The following table gathers 11 elemental crystals. For each of them, the Young's modulus, volume per atom and bulk modulus were obtained by calculation with r2SCAN in VASP.

| crystal | structure | Young's modulus (GPa) | volume per atom (Å³) | bulk modulus (GPa) |
|---|---|---|---|---|
| In | fcc | 10.6 | 26.40 | 44.0 |
| Pb | hcp | 30.9 | 30.93 | 44.6 |
| Pm | fcc | 46.4 | 34.54 | 34.8 |
| Ge | Pm-3m | 79.7 | 19.17 | 79.7 |
| As | bcc | 84.4 | 18.70 | 88.6 |
| Zr | P6/mmm | 130.8 | 23.14 | 97.8 |
| Cu | R-3m | 154.7 | 11.48 | 162.4 |
| Si | diamond | 168.3 | 20.12 | 97.8 |
| Si | R-3 | 171.8 | 18.14 | 87.7 |
| Co | Fd-3m | 233.6 | 11.24 | 199.6 |
| C | P4_32_12 | 1081.6 | 5.62 | 412.0 |

The bulk modulus spans a range from 34.8 GPa for Pm up to 412.0 GPa for C. The bulk modulus tends to follow the Young's modulus. Crystals whose Young's modulus is higher mostly show a higher bulk modulus, though not in every case. The tendency does not hold for Si (R-3) and Zr. Here the crystal with the higher Young's modulus, Si (R-3) (171.8 GPa against 130.8 GPa), has the lower bulk modulus: 87.7 GPa against 97.8 GPa.